## Table of minimum direct gap and ionisation energy for films that contain oxygen

The table lists the minimum direct gap and ionisation energy of 6 films that contain oxygen. All values were calculated with vdW-DF-C09 in SIESTA. The structures were relaxed with a different method, HSE06, before these calculations.

| crystal | crystal structure | film | minimum direct gap (eV) | ionisation energy (eV) |
|---|---|---|---|---|
| La2MgHfO6(11-20) | R-3 | 8.6 Å | 3.8 | 5.662 |
| ZnGeO3(100) | Pnma | 5.1 Å | 1.6 | 6.193 |
| CaWO4(101) | I4_1/a | 4.7 Å | 5.1 | 6.968 |
| TiO2(110) | Pbcn | 3.5 Å | 3.3 | 7.524 |
| Ca2PtO4(100) | Pbam | 5.7 Å | 0.6 | 3.703 |
| Ba4P2O(110) | Cmce | 16.2 Å | 1.4 | 1.809 |

At one end of the minimum direct gap column stands CaWO4(101) with 5.1 eV. At the other end stands Ca2PtO4(100) with 0.6 eV. In most pairs of crystals, the one with the higher ionisation energy also has the larger minimum direct gap. ZnGeO3(100) and La2MgHfO6(11-20) go against this. Although ZnGeO3(100) has the higher ionisation energy of the two (6.193 eV and 5.662 eV), its minimum direct gap of 1.6 eV is smaller than the 3.8 eV of La2MgHfO6(11-20).